Listed here are the lattice parameter c, volume per atom, Fermi velocity and density of states near the Fermi level of 8 crystals of the CdI2 type, as obtained from r2SCAN+rVV10 calculations run in VASP.

```
crystal  c (Å)  volume per atom (Å³)  mean Fermi velocity (×10⁵ m/s)  DOS within 0.2 eV of the Fermi level (states/eV per atom)
PdSe2    4.906                 19.94                             5.4                                                       0.38
NiSe2    4.990                 18.12                             4.7                                                       0.45
NiTe2    5.302                 22.67                             5.9                                                       0.51
RuSe2    5.312                 19.42                             2.9                                                       1.22
RhTe2    5.431                 24.11                             6.4                                                       0.52
CrSe2    5.658                 20.26                             4.7                                                       0.49
WS2      6.046                 18.09                             4.6                                                       0.36
TaSe2    6.321                 22.26                             5.2                                                       0.52
```

If one sorts the crystals by Fermi velocity, the volume per atom mostly increases along with it: a higher Fermi velocity tends to come with a larger volume per atom. The tendency does not hold for PdSe2 and CrSe2. With 5.4 ×10⁵ m/s against 4.7 ×10⁵ m/s, PdSe2 has the higher Fermi velocity, but with 19.94 Å³ against 20.26 Å³, its volume per atom is smaller.